## Computed birefringence and electronic permittivity of crystals that contain oxygen

The following 10 crystals that contain oxygen were calculated with PBEsol in VASP 6.6.1. The table gives their birefringence and electronic permittivity.

```
crystal,structure,"birefringence, extraordinary less ordinary index",electronic relative permittivity
LiClO4,P4_2/nmc,0.0486,2.1
LiLuO2,I4_1/amd,0.0205,3.8
K3NaCr2O8,P-3m1,0.0118,2.8
Ca2SiO4,I4/mmm,0.0090,3.8
Sr2ScTaO6,Fm-3m,0.0000,4.7
KLaZr2O6,Fm-3m,0.0000,5.1
Sr2HfPbO6,Fm-3m,0.0000,4.7
HfTiPb2O6,Fm-3m,0.0000,7.5
La2AlInO6,R-3,-0.0854,4.8
ZrTiSn2O6,R3m,-0.1770,6.9
```

At 7.5, the electronic permittivity of HfTiPb2O6 is the highest in the set. The electronic permittivity of LiClO4, 2.1, is the lowest. As a rule, the electronic permittivity falls as the birefringence rises, although individual crystals deviate. The tendency does not hold for HfTiPb2O6 and La2AlInO6. Although HfTiPb2O6 has a higher birefringence (0.0000 against -0.0854), its electronic permittivity is higher (7.5 against 4.8).